We calculated the distance to the site's neighbours, density of states near the Fermi level and change in volume per atom of 8 sodium-doped crystals with PBEsol, using Quantum ESPRESSO 7.5. The results are collected in the table.

| crystal | crystal structure | defect | mean distance to neighbours (Å) | DOS within 0.4 eV of the Fermi level (states/eV per atom) | change in volume (%) |
|---|---|---|---|---|---|
| Zr | hcp | Na-doped, cell of 36 atoms | 3.1932 | 1.12 | 0.070 |
| CaLi2 | cubic Laves | Na-doped, cell of 24 atoms | 3.6284 | 0.70 | -0.807 |
| HfNb2CN2 | P-3m1 | Na-doped, cell of 24 atoms | 2.2931 | 0.28 | -0.220 |
| TaC | rock salt | Na-doped, cell of 54 atoms | 2.2859 | 0.28 | 0.209 |
| KNi2Se2 | I4/mmm | Na-doped, cell of 25 atoms | 3.5657 | 1.03 | -1.520 |
| TiN | rock salt | Na-doped, cell of 54 atoms | 2.1931 | 0.38 | 0.468 |
| LaCu2 | P6/mmm | Na-doped, cell of 36 atoms | 3.0818 | 0.63 | -0.462 |
| ZrHfN2 | P-6m2 | Na-doped, cell of 36 atoms | 2.3533 | 0.26 | 0.304 |

In most cases, the crystals with a higher density of states near the Fermi level are also those with a larger distance to the site's neighbours. The tendency does not hold for Na-doped TiN and Na-doped ZrHfN2. With 0.38 states/eV per atom against 0.26 states/eV per atom, Na-doped TiN has the higher density of states near the Fermi level, but with 2.1931 Å against 2.3533 Å, its distance to the site's neighbours is smaller.

The mean density of states near the Fermi level is 0.31 states/eV per atom for the 3 crystals that contain nitrogen and 0.75 states/eV per atom for all others. The highest density of states near the Fermi level in the table belongs to Na-doped Zr, at 1.12 states/eV per atom. The lowest belongs to Na-doped ZrHfN2, at 0.26 states/eV per atom.